For 14 crystals that contain titanium, the effective electron mass and band gap were calculated with LDA, using VASP. The results are collected in the table that follows. All structures entered the calculations already relaxed, the relaxation having been done with PBEsol. The mean atomic mass is included for reference. It depends only on the formula and not on any calculation. As a rule, LDA yields band gaps that are somewhat smaller than the measured values. Whether all of these crystals can be prepared is not something these calculations can settle, and several of them have so far existed only in theory.

| crystal | structure | electron mass (mₑ) | mean atomic mass (u) | band gap (eV) |
|---|---|---|---|---|
| ZrTiO4 | Pnc2 | 2.55 | 33.8 | 3.077 |
| Ti2NiPtGe2 | R3m | 2.50 | 82.5 | 0.824 |
| TiO2 | P2_1/c | 1.83 | 26.6 | 2.150 |
| Ba2HfTiO6 | Pmm2 | 1.61 | 59.7 | 2.301 |
| TiSi2Ge3N8 | Pm | 1.40 | 31.0 | 2.062 |
| ZrTiO4 | Pmn2_1 | 0.92 | 33.8 | 3.250 |
| Ti2N2O | Cmc2_1 | 0.90 | 27.9 | 2.036 |
| La2Ti2O7 | Fd-3m | 0.88 | 44.1 | 2.822 |
| Ba2SrTi3O9 | Amm2 | 0.65 | 43.3 | 2.000 |
| BaSrZrTiO6 | Pmmm | 0.57 | 46.0 | 2.211 |
| BaSrZrTiO6 | F-43m | 0.57 | 46.0 | 2.314 |
| BaSrTi2O6 | Fm-3m | 0.54 | 41.7 | 1.721 |
| Ti2Pt2SiGe | R3m | 0.53 | 97.8 | 0.865 |
| Mg2ZrTiO6 | Pmm2 | 0.49 | 28.4 | 2.549 |

No consistent connection between mean atomic mass and effective electron mass can be read from these values. A mean effective electron mass of 0.58 mₑ is found for the 4 entries that contain strontium, compared with 1.36 mₑ for the rest.